### Calculated minimum direct gaps for crystals that contain aluminium

For 12 crystals that contain aluminium I calculated the minimum direct gaps with PBE+D3(BJ) in CP2K. The results are in the table that follows. Structural relaxation was done separately, with PBEsol, before the calculations reported here. The mean atomic mass in the table is not a calculated result. It follows directly from the chemical formula.

\begin{tabular}{lrr}
\hline
crystal & minimum direct gap (eV) & mean atomic mass (u) \\
\hline
AlGa2As3 (Imm2) & 0.8 & 65.20 \\
GaAlAs2 (F-43m) & 0.8 & 61.64 \\
Al2SbP (P3m1) & 0.5 & 51.67 \\
AlGaAsP (Pmc2\_1) & 1.3 & 50.65 \\
AlGa3In2N6 (P31m) & 1.3 & 45.82 \\
GaAlN2 (Pmc2\_1) & 3.0 & 31.18 \\
AlGaO3 (C2/m) & 3.6 & 28.94 \\
AlGaO3 (Cm) & 3.3 & 28.94 \\
Al2O3 (C2/m) & 4.9 & 20.39 \\
MgAl2O4 (spinel) & 5.3 & 20.32 \\
LiAlO2 (P3m1) & 2.1 & 16.48 \\
Al2B3N5 (C2) & 3.9 & 15.64 \\
\hline
\end{tabular}

I see a tendency for the minimum direct gap to run against the mean atomic mass: where the mean atomic mass is higher, the minimum direct gap is mostly smaller. Not every crystal fits. Compared with LiAlO2, AlGaO3 (C2/m) has a higher mean atomic mass (28.94 u versus 16.48 u) but a larger minimum direct gap (3.6 eV versus 2.1 eV).